# Calculated band gaps for crystals that contain fluorine

We ran PBEsol calculations in FLEUR on 16 crystals that contain fluorine, and what you see in the table are the resulting band gaps. The structures weren't relaxed again. They had been relaxed with PBE before. Unlike the other values, the mean atomic mass doesn't come from a calculation. The formula fixes it.

```
crystal	mean atomic mass (u)	band gap (eV)
Hf2Pb2N3F3 (Pmmm)	87.0	0.000
Ag2F (CdI2 type)	78.2	0.000
LuTaN2F2 (P-4m2)	70.3	2.205
Cs3RbF4 (Cmmm)	70.0	5.087
YTaN2F2 (P-4m2)	56.0	1.944
SrF2 (Pmc2_1)	41.9	5.878
SrF2 (rutile)	41.9	6.181
RhF3 (R-3c)	40.0	0.707
RbMnF3 (cubic perovskite)	39.5	1.426
K2MgSnF6 (C2/m)	33.5	3.004
MnZnCo2F8 (Pm)	32.5	0.397
K2MgFeF6 (C2/m)	27.2	0.208
LiCuF2 (P4/mmm)	27.1	0.000
CaMgF4 (Pmmn)	23.4	6.275
MgF2 (fluorite)	20.8	6.025
Li4CoF7 (F-43m)	18.3	0.000
```

So here the band gap doesn't follow the mean atomic mass in any obvious way. Compare LuTaN2F2 and Cs3RbF4. Their mean atomic mass is nearly the same, 70.3 u and 70.0 u, but their band gap differs clearly, 2.205 eV against 5.087 eV.